This page collects calculated minimum direct gap, formation energy and volume per atom for 16 crystals that contain silver. The calculations used r2SCAN as implemented in the unnamed code.

```json
[
  {"crystal": "InAgS2", "structure": "Pna2_1", "minimum direct gap (eV)": 1.0, "formation energy (eV/atom)": -0.594, "volume per atom (Å³)": 24.65},
  {"crystal": "SrAg2S2", "structure": "I4_1/amd", "minimum direct gap (eV)": 2.5, "formation energy (eV/atom)": -1.073, "volume per atom (Å³)": 23.88},
  {"crystal": "Ag2S", "structure": "P4_32_12", "minimum direct gap (eV)": 0.2, "formation energy (eV/atom)": -0.122, "volume per atom (Å³)": 20.14},
  {"crystal": "In2Ag2TeSe3", "structure": "C2", "minimum direct gap (eV)": 0.4, "formation energy (eV/atom)": -0.489, "volume per atom (Å³)": 29.50},
  {"crystal": "Ca2GaAgTe4", "structure": "I-42m", "minimum direct gap (eV)": 1.7, "formation energy (eV/atom)": -0.932, "volume per atom (Å³)": 37.30},
  {"crystal": "AgIO4", "structure": "I4_1/a", "minimum direct gap (eV)": 0.7, "formation energy (eV/atom)": -0.164, "volume per atom (Å³)": 14.21},
  {"crystal": "CsAgMoS4", "structure": "F-43m", "minimum direct gap (eV)": 2.1, "formation energy (eV/atom)": -0.637, "volume per atom (Å³)": 43.91},
  {"crystal": "Ag2HCl", "structure": "R-3m", "minimum direct gap (eV)": 0.7, "formation energy (eV/atom)": -0.135, "volume per atom (Å³)": 15.37},
  {"crystal": "NaAgTe", "structure": "P4/nmm", "minimum direct gap (eV)": 1.0, "formation energy (eV/atom)": -0.658, "volume per atom (Å³)": 25.64},
  {"crystal": "BaAgP", "structure": "P6_3/mmc", "minimum direct gap (eV)": 0.8, "formation energy (eV/atom)": -0.888, "volume per atom (Å³)": 26.17},
  {"crystal": "CdAg2GeSe2S2", "structure": "Fmm2", "minimum direct gap (eV)": 0.5, "formation energy (eV/atom)": -0.406, "volume per atom (Å³)": 24.66},
  {"crystal": "TlCd2AgSe4", "structure": "I-42m", "minimum direct gap (eV)": 0.2, "formation energy (eV/atom)": -0.500, "volume per atom (Å³)": 29.06},
  {"crystal": "Na12CuAgAu2O8", "structure": "Amm2", "minimum direct gap (eV)": 1.8, "formation energy (eV/atom)": -1.188, "volume per atom (Å³)": 17.52},
  {"crystal": "AgSbSeS", "structure": "R3m", "minimum direct gap (eV)": 1.0, "formation energy (eV/atom)": -0.208, "volume per atom (Å³)": 22.53},
  {"crystal": "Cu2AgPSe4", "structure": "I-42m", "minimum direct gap (eV)": 0.5, "formation energy (eV/atom)": -0.194, "volume per atom (Å³)": 21.76},
  {"crystal": "AgSbS", "structure": "Pnma", "minimum direct gap (eV)": 0.3, "formation energy (eV/atom)": -0.147, "volume per atom (Å³)": 27.16}
]
```

Crystals with a larger minimum direct gap mostly have a lower formation energy. The tendency does not hold for Ag2HCl and TlCd2AgSe4. With a minimum direct gap of 0.7 eV against 0.2 eV, Ag2HCl still has a formation energy of -0.135 eV/atom, which is higher than the -0.500 eV/atom of TlCd2AgSe4. At the two ends of the formation energy range are Ag2S, with -0.122 eV/atom, and Na12CuAgAu2O8, with -1.188 eV/atom.